For 11 crystals of three elements, the maximum zone-centre phonon frequency without LO shift, linear thermal expansion coefficient at 300 K, density and minimum optical phonon frequency were calculated with PBEsol, using VASP, and the results are collected in the table.

```
crystal	structure	max. phonon at Γ, no LO shift (cm⁻¹)	linear thermal expansion at 300 K (×10⁻⁶/K)	density (g/cm³)	min. optical phonon at Γ (cm⁻¹)
KCdBi	P4/nmm	131	26	6.1	27
ZnHg2Te3	I-4m2	169	7	7.3	22
Ca2CdPd2	Immm	210	14	6.1	73
YTaSe4	P2/c	264	8	6.7	43
TiTaMo2	Heusler	269	7	11.0	189
SrPd2Si2	I4/mmm	314	14	6.5	104
In4AsP3	P-4m2	321	5	5.0	52
In3P2N	I-4m2	416	5	5.4	56
GaB2P3	P3m1	750	3	3.6	103
LiPN2	I-42d	1037	7	2.9	318
ScB2C2	P4/mbm	1421	6	3.4	186
```

In most pairs of crystals, the one with the larger linear thermal expansion coefficient at 300 K has the lower maximum zone-centre phonon frequency without LO shift. SrPd2Si2 and ZnHg2Te3 go against this tendency: SrPd2Si2 has the larger linear thermal expansion coefficient at 300 K (14 ×10⁻⁶/K against 7 ×10⁻⁶/K), yet its maximum zone-centre phonon frequency without LO shift is higher, 314 cm⁻¹ against 169 cm⁻¹. The 4 crystals that contain phosphorus have a mean linear thermal expansion coefficient at 300 K of 5 ×10⁻⁶/K, the others one of 12 ×10⁻⁶/K. No crystal here exceeds KCdBi in linear thermal expansion coefficient at 300 K, which reaches 26 ×10⁻⁶/K, and none falls below GaB2P3, which comes to 3 ×10⁻⁶/K.